Table of ionisation energy, band gap and electron affinity for films with (11-20) faces

The table below lists the ionisation energy, band gap and electron affinity of 13 films with (11-20) faces, all of which I calculated with WC in GPAW 26.7.0. The structures used here had been relaxed beforehand with r2SCAN, not with the method of the calculations themselves.

```
crystal,crystal structure,film,ionisation energy (eV),band gap (eV),electron affinity (eV)
Ba2TlPCl2(11-20),P-6m2,4.4 Å,3.0,0.48,2.518
B3AsP2(11-20),P3m1,8.1 Å,5.4,0.52,4.851
GeSnTeSe(11-20),R3m,6.3 Å,4.9,0.60,4.251
YTlS2(11-20),R-3m,5.9 Å,4.3,0.94,3.334
HgZnTe2(11-20),R3m,6.7 Å,5.1,1.14,3.950
HfSiC2(11-20),P3m1,6.7 Å,3.8,1.14,2.656
Al3AsPN(11-20),P3m1,7.3 Å,5.3,1.28,4.022
CdSiTeC(11-20),R3m,3.9 Å,5.3,1.42,3.924
CaBe2As2(11-20),P-3m1,7.7 Å,4.1,1.50,2.625
GaInAsN(11-20),P3m1,3.8 Å,5.3,1.91,3.396
Cd2PCl(11-20),R3m,4.3 Å,5.6,1.99,3.660
MgBeHgS3(11-20),P3m1,5.8 Å,5.9,2.08,3.776
MgHgTeSe(11-20),R3m,4.4 Å,5.7,2.09,3.570
```

Where one crystal has a larger band gap than another, its ionisation energy is usually higher too. The ionisation energy of CaBe2As2(11-20) is lower than that of B3AsP2(11-20) (4.1 eV against 5.4 eV), even though CaBe2As2(11-20) has the larger band gap (1.50 eV against 0.52 eV). The 3 crystals that contain mercury have a mean band gap of 1.77 eV. The others average 1.18 eV. I find the largest band gap for MgHgTeSe(11-20) and the smallest for Ba2TlPCl2(11-20), at 2.09 eV and 0.48 eV respectively.